The 14 crystals that contain nitrogen below are listed with their density, formation energy and mean nearest-neighbour distance, computed by PBEsol in VASP 6.6.1. The mean atomic mass is not a calculated result. It follows from the chemical formula.

```
crystal           density (g/cm³)  mean atomic mass (u)  formation energy (eV/atom)  mean nearest-neighbour distance (Å)
GaBiN2 (P-4m2)                8.2                  76.7                      0.2884                                2.080
Zr2Hf2CN3 (Cm)               10.4                  74.2                     −1.7653                                2.255
Ta3BiN4O4 (Cm)                8.5                  72.7                     −1.3986                                1.967
Zr4Hf3N7 (C2/m)              10.2                  71.3                     −1.9799                                2.242
HfTiCN (Cm)                   9.7                  63.1                     −1.4740                                2.167
Nb7MoN8 (Pmm2)                8.6                  53.6                     −1.2453                                2.179
Nb2CN (P-3m1)                 8.2                  53.0                     −0.9848                                2.199
Ga3AsN2 (P6_3mc)              5.9                  52.0                     −0.2104                                2.030
Al3Ga4As3N4 (Cm)              5.0                  45.8                     −0.4845                                2.037
MgSnN2 (P3m1)                 5.1                  42.8                     −0.3584                                2.046
Ti2SiGeN4O2 (P1)              3.2                  28.4                     −1.5227                                1.748
Al5GaP3N3 (P3m1)              3.2                  28.3                     −0.6968                                2.036
VNF (Cmmm)                    4.4                  28.0                     −1.4568                                1.918
Sc3AlN4 (C2/m)                4.3                  27.2                     −1.8365                                2.158
```

A higher density mostly goes with a larger mean nearest-neighbour distance in these crystals. Counter to this, Ta3BiN4O4 combines a higher density than Sc3AlN4 (8.5 g/cm³ against 4.3 g/cm³) with a smaller mean nearest-neighbour distance (1.967 Å against 2.158 Å). Zr2Hf2CN3 has the largest mean nearest-neighbour distance in the table, 2.255 Å. The smallest is that of Ti2SiGeN4O2, 1.748 Å.